### A data brief on crystals of two elements: Debye temperature, volume per atom, elastic constant C44 and maximum zone-centre phonon frequency without LO shift

The table below gives the Debye temperature, volume per atom, elastic constant C44 and maximum zone-centre phonon frequency without LO shift of 9 crystals of two elements, calculated with PBEsol in the unnamed plane-wave code.

| crystal | structure | elastic Debye temperature (K) | volume per atom (Å³) | C44 (GPa) | max. phonon at Γ, no LO shift (cm⁻¹) |
|---|---|---|---|---|---|
| Pd5Sn | R32 | 283.81 | 15.3 | 40.5 | 210.9 |
| NbAl3 | I4/mmm | 641.25 | 15.7 | 109.6 | 359.6 |
| Ti3Mo2 | R-3m | 380.68 | 15.7 | 61.1 | 251.7 |
| TiIr7 | Fm-3m | 459.82 | 14.1 | 286.2 | 216.9 |
| Co7Ni2 | P-31m | 542.04 | 10.4 | 103.7 | 281.8 |
| ScNi2 | cubic Laves | 455.82 | 13.2 | 88.1 | 341.8 |
| SnO2 | I-42d | 146.29 | 22.1 | 4.8 | 793.8 |
| Co2Mo | cubic Laves | 539.92 | 11.6 | 148.4 | 415.5 |
| Ti5Cu3 | P4/mmm | 398.33 | 14.6 | 85.1 | 296.6 |

In most cases, a crystal whose Debye temperature is higher also has a higher elastic constant C44. Compare NbAl3 with TiIr7: the Debye temperature is 641.25 K for NbAl3 and 459.82 K for TiIr7, so NbAl3 has the higher Debye temperature. Its elastic constant C44, however, is lower, 109.6 GPa against 286.2 GPa. The Debye temperature ranges from 146.29 K for SnO2 to 641.25 K for NbAl3.